### Computed minimum direct gaps of crystals of space group Pn-3m

Collected below are the minimum direct gaps of 7 crystals of space group Pn-3m, obtained from HSE06 calculations carried out with the unnamed plane-wave code. The crystal structures had been relaxed beforehand with PBE. As for the mean atomic mass, it follows from the formula alone and is not a product of the calculations.

| crystal | mean atomic mass (u) | minimum direct gap (eV) |
|---|---|---|
| Ag2O | 77.25 | 1.090 |
| Mg3Sb2 | 63.29 | 0.895 |
| Cu2O | 47.70 | 1.939 |
| Mg3As2 | 44.55 | 1.399 |
| Mg3P2 | 26.97 | 1.870 |
| Na2O | 20.66 | 1.775 |
| Li2O | 9.96 | 4.624 |

Within this set, Li2O shows the largest minimum direct gap and Mg3Sb2 the smallest. Broadly speaking, mean atomic mass and minimum direct gap move in opposite directions: the crystals whose mean atomic mass is higher mostly show a smaller minimum direct gap. Counter to this trend, the mean atomic mass of Cu2O (47.70 u) is higher than that of Na2O (20.66 u), and yet the minimum direct gap of Cu2O (1.939 eV) is larger than that of Na2O (1.775 eV).